## Sheets that contain bismuth: mean nearest-neighbour distance and energy above the bulk

All values in the table are calculated. They cover the mean nearest-neighbour distance and energy above the bulk of 17 sheets that contain bismuth and come from PET-OMat-S+D3(BJ) runs in UPET.

| crystal | form | mean nearest-neighbour distance (Å) | energy above the bulk (J/m²) |
|---|---|---|---|
| BiSbI6 | 3 layers | 3.04 | 0.21 |
| Bi2S3 | 2 layers | 2.78 | 0.32 |
| AgBiP2Se6 | 3 layers | 2.34 | 0.35 |
| BiSbSe3 | 2 layers | 2.86 | 0.38 |
| NbBiSe2S2 | 2 layers | 2.53 | 0.38 |
| BiSb3Te3Se3 | single layer | 2.92 | 0.38 |
| BiSb5Te9 | 2 layers | 3.02 | 0.39 |
| Bi3SbTe6 | single layer | 3.05 | 0.40 |
| BiSbTe2Se | 2 layers | 3.01 | 0.40 |
| BiSb3Te3S3 | single layer | 2.85 | 0.40 |
| Bi5SbTe9 | 2 layers | 3.07 | 0.40 |
| Bi4Te5Se | single layer | 3.07 | 0.41 |
| BiSb3Te5Se | 2 layers | 2.97 | 0.41 |
| BiSbSe2I2 | 2 layers | 2.85 | 0.45 |
| LaBiS2O | 2 layers | 2.51 | 0.65 |
| Bi2S2O | single layer | 2.50 | 0.68 |
| VBiC2 | 3 layers | 2.01 | 0.69 |

Across these crystals, the energy above the bulk shows no clear trend with the mean nearest-neighbour distance.